Results for crystals that contain cadmium: minimum optical phonon frequency, mean nearest-neighbour distance and density

Each row below is one of 7 crystals that contain cadmium, with its minimum optical phonon frequency, mean nearest-neighbour distance and density as calculated by UPET 0.3.1 using PET-OMat-S.

```
crystal               min. optical phonon at Γ (cm⁻¹)  mean nearest-neighbour distance (Å)  density (g/cm³)
Ga2CdS4 (Cccm)                                 -61.21                               2.3909            4.121
Cd5HgS6 (P3m1)                                  22.49                               2.5735            5.022
Cd3HgSe2S2 (Pmm2)                               28.32                               2.6125            5.595
Mg3Cd3As4 (P-42m)                              -56.63                               2.7256            4.607
Cd2Ge (antifluorite)                            82.75                               2.8654            6.818
Zr3Cd2Ag3 (Pmm2)                               -55.72                               2.9998            8.257
Cd2SnPb2Te5 (R3m)                              -25.25                               3.1534            7.193
```

- On the whole, mean nearest-neighbour distance and density rise together here: a larger mean nearest-neighbour distance usually comes with a higher density.
- One exception is Mg3Cd3As4. Its mean nearest-neighbour distance is larger than that of Cd5HgS6 (2.7256 Å against 2.5735 Å), yet its density is lower (4.607 g/cm³ against 5.022 g/cm³).
- The density spans from 4.121 g/cm³ for Ga2CdS4 up to 8.257 g/cm³ for Zr3Cd2Ag3.

In the phonon table below, a negative frequency stands for an imaginary one. An imaginary frequency means the structure is not stable in this form.